Results for bismuth-doped crystals: substitution energy, density of states near the Fermi level and distance to the site's neighbours

The table below lists the substitution energy, density of states near the Fermi level and distance to the site's neighbours of 6 bismuth-doped crystals. All values were calculated with LDA in the unnamed code.

| crystal | crystal structure | defect | substitution energy (eV) | DOS within 0.4 eV of the Fermi level (states/eV per atom) | mean distance to neighbours (Å) |
|---|---|---|---|---|---|
| Si3Ge4Sn | P3m1 | Bi-doped, cell of 32 atoms | 1.19 | 0.17 | 2.75 |
| PdPtSi2 | Pmc2_1 | Bi-doped, cell of 32 atoms | 2.16 | 0.28 | 2.77 |
| TaNb2C3 | Immm | Bi-doped, +2% biaxial strain in the (001) plane, cell of 30 atoms | 7.06 | 0.30 | 2.34 |
| Nb2CN | R-3m | Bi-doped, cell of 28 atoms | 6.81 | 0.33 | 2.34 |
| Si4GeSn3 | P-43m | Bi-doped, cell of 32 atoms | 1.16 | 0.13 | 2.71 |
| MoN | P6_3/mmc | Bi-doped, cell of 32 atoms | 6.72 | 0.41 | 2.36 |

Among the crystals in the table, 3 contain silicon. Their mean distance to the site's neighbours is 2.74 Å, compared with 2.35 Å for the remainder. As a rule, though with some deviations, the crystals whose substitution energy is higher are those whose distance to the site's neighbours is smaller. One deviation concerns Bi-doped PdPtSi2 and Bi-doped Si4GeSn3. The substitution energy is higher for Bi-doped PdPtSi2, at 2.16 eV against 1.16 eV, but the distance to the site's neighbours of Bi-doped PdPtSi2, 2.77 Å, is larger than that of Bi-doped Si4GeSn3, 2.71 Å. The defects are neutral, and their energies correspond to the exchange of atoms with the elements in their pure form.